Table of band gap and lattice parameter a for crystals of space group P3m1 that contain selenium

For 7 crystals of space group P3m1 that contain selenium, the band gap and lattice parameter a were calculated with PBE in GPAW 26.7.0 and are given below. The column for mean atomic mass is derived from the formula alone.

```
crystal       band gap (eV)   a (Å)  mean atomic mass (u)
SiPb3Se                 0.0  4.3040                145.73
CdHgTeSe                0.0  4.5398                129.89
HgSbSe2                 0.0  4.8352                120.07
AgBiSe2                 1.1  4.8083                118.70
Zn3Cd3Te4Se2            0.2  4.4113                100.14
AgSbSe2                 0.6  4.7538                 96.89
AgAsSe2                 0.5  4.5251                 85.18
```

A higher mean atomic mass mostly goes with a smaller band gap. AgBiSe2 and AgAsSe2 do not follow this: AgBiSe2 has the higher mean atomic mass (118.70 u against 85.18 u), but its band gap is larger (1.1 eV against 0.5 eV). Within one group, the band gap rises with each heavier member of the series AgAsSe2 0.5 eV, AgSbSe2 0.6 eV, AgBiSe2 1.1 eV. With almost equal mean atomic masses, 120.07 u and 118.70 u, HgSbSe2 and AgBiSe2 still differ clearly in band gap: 0.0 eV against 1.1 eV.

Band gaps from PBE typically fall below experimental values.